**Volume per atom and maximum zone-centre phonon frequency without LO shift of crystals of space group R3m**

Calculations with PET-MAD-S 1.6 in UPET give the volume per atom and maximum zone-centre phonon frequency without LO shift of the 8 crystals of space group R3m listed in the table below. The mean atomic mass needs no calculation of this kind, since the formula determines it.

| crystal | volume per atom (Å³) | mean atomic mass (u) | max. phonon at Γ, no LO shift (cm⁻¹) |
|---|---|---|---|
| ZrSi4GeN8 | 9.49 | 27.7 | 940.74 |
| Y4GaN5 | 16.93 | 49.5 | 683.57 |
| AlSbPN | 18.71 | 48.4 | 592.94 |
| NbGe2B | 15.38 | 62.2 | 508.59 |
| NaAsBrN | 17.36 | 48.0 | 446.64 |
| NaPTeSe | 24.34 | 65.1 | 313.94 |
| ZnSnSbAs | 28.25 | 95.2 | 227.35 |
| K2Mg3Ga3 | 23.35 | 45.0 | 226.28 |

A higher maximum zone-centre phonon frequency without LO shift mostly goes together with a smaller volume per atom in this table, although some crystals depart from this. Y4GaN5 is an exception: its maximum zone-centre phonon frequency without LO shift is higher than that of NbGe2B (683.57 cm⁻¹ against 508.59 cm⁻¹), yet its volume per atom is larger, 16.93 Å³ against 15.38 Å³. The highest maximum zone-centre phonon frequency without LO shift in the table belongs to ZrSi4GeN8 (940.74 cm⁻¹), the lowest to K2Mg3Ga3 (226.28 cm⁻¹).